## Volume per atom, maximum atomic spin moment and density of crystals that contain chromium: calculated values

This table gives calculated values of the volume per atom, maximum atomic spin moment and density for 13 crystals that contain chromium. The calculations used PBEsol and were carried out in VASP. Unlike the other quantities, the mean atomic mass is determined by the formula alone and was not calculated.

| crystal | volume per atom (Å³) | max. spin moment of an atom (μB) | mean atomic mass (u) | density (g/cm³) |
|---|---|---|---|---|
| CrRu2Si (Heusler) | 12.6 | 2.07 | 71 | 9.332 |
| Cr2CoRh (Heusler) | 12.2 | 2.02 | 66 | 9.030 |
| NbCrO4 (I4_1md) | 10.7 | 2.69 | 35 | 5.410 |
| Rb2KCrF6 (Fm-3m) | 17.0 | 2.79 | 38 | 3.679 |
| CrCdTe2 (Cm) | 31.2 | 3.50 | 105 | 5.585 |
| CrPtO2 (C2/m) | 10.7 | 2.56 | 70 | 10.778 |
| Na2CrNiF7 (Imma) | 12.2 | 2.84 | 26 | 3.577 |
| Cr2TlBiO6 (Pmm2) | 12.7 | 1.93 | 61 | 8.001 |
| MgCrO2 (R-3m) | 9.0 | 2.06 | 27 | 4.979 |
| CrInCoCu (P4mm) | 13.9 | 2.93 | 72 | 8.670 |
| VCr2O4 (spinel) | 10.4 | 3.00 | 31 | 4.993 |
| CrCoO4 (Pnma) | 10.3 | 0.59 | 29 | 4.681 |
| CrBO3 (R-3c) | 8.5 | 2.83 | 22 | 4.306 |

Of all the entries, CrCdTe2 shows the largest volume per atom (31.2 Å³), while CrBO3 shows the smallest volume per atom (8.5 Å³). In general, the volume per atom tends to be larger where the mean atomic mass is higher. A counterexample is provided by CrRu2Si and Rb2KCrF6. With a mean atomic mass of 71 u, CrRu2Si exceeds the 38 u of Rb2KCrF6 in this respect, yet its volume per atom is smaller: 12.6 Å³, as opposed to 17.0 Å³ for Rb2KCrF6. On average, the volume per atom is 10.3 Å³ for the 7 crystals that contain oxygen and 16.5 Å³ for the others.